The table below lists the outward shift of the neighbours, defect formation energy and maximum shift of a host atom of 15 point defects in crystals that contain cadmium, calculated with PET-OMat-S in UPET.

| crystal | crystal structure | defect | mean outward shift of neighbours (Å) | defect formation energy (eV) | max. shift of a host atom (Å) |
|---|---|---|---|---|---|
| Ga2CdS4 | I-4 | Ga vacancy (site 2 of 2), cell of 34 atoms | 0.0 | 5.46 | 0.1 |
| Mg2ZnCdO4 | P3m1 | Cd vacancy, cell of 31 atoms | 0.1 | 4.46 | 0.2 |
| Al4CdP4Se | R3m | P vacancy (site 3 of 4), cell of 39 atoms | −0.1 | 3.82 | 0.2 |
| Zn3Cd3SeS5 | P3m1 | Cd vacancy (site 2 of 3), cell of 35 atoms | −0.2 | 3.41 | 0.2 |
| ZnCdTe2 | R3m | Cd-on-Te antisite (next to 1 Cd and 3 Zn), cell of 28 atoms | 0.1 | 2.86 | 0.2 |
| Cd3SeS2 | P31m | Se vacancy, cell of 35 atoms | −0.3 | 2.64 | 0.6 |
| ZnCd3S4 | P-43m | S vacancy, cell of 31 atoms | −0.2 | 2.46 | 0.6 |
| CdSnPbTe3 | P3m1 | Te vacancy (next to 3 Pb and 3 Sn), cell of 23 atoms | −0.1 | 1.57 | 0.3 |
| Zn3CdAs8 | C222 | As vacancy (next to 2 As, 1 Cd and 1 Zn), cell of 23 atoms | −0.1 | 0.77 | 0.8 |
| Al4Cd | R-3m | Al vacancy (next to 9 Al and 3 Cd), cell of 34 atoms | −0.1 | 0.46 | 0.4 |
| CdHgSeS | R3m | S-on-Se antisite, cell of 28 atoms | −0.1 | 0.06 | 0.1 |
| Cd2SeS | P-4m2 | S-on-Se antisite, +3% biaxial strain in the (001) plane, cell of 32 atoms | −0.1 | −0.03 | 0.1 |
| CdZnS2 | P3m1 | Zn-on-Cd antisite (site 3 of 3), cell of 36 atoms | −0.2 | −0.43 | 0.2 |
| MgCdTe2 | R3m | Mg-on-Cd antisite, cell of 28 atoms | 0.0 | −0.84 | 0.0 |
| YCdPt | I4mm | Pt-on-Cd antisite, cell of 27 atoms | 0.0 | −1.09 | 0.4 |

The highest defect formation energy belongs to the Ga vacancy in Ga2CdS4, and the lowest to the Pt-on-Cd antisite in YCdPt. The outward shift of the neighbours and the defect formation energy vary largely independently of each other across the table.

All defects here are neutral. Their energies refer to atoms exchanged with the pure elements.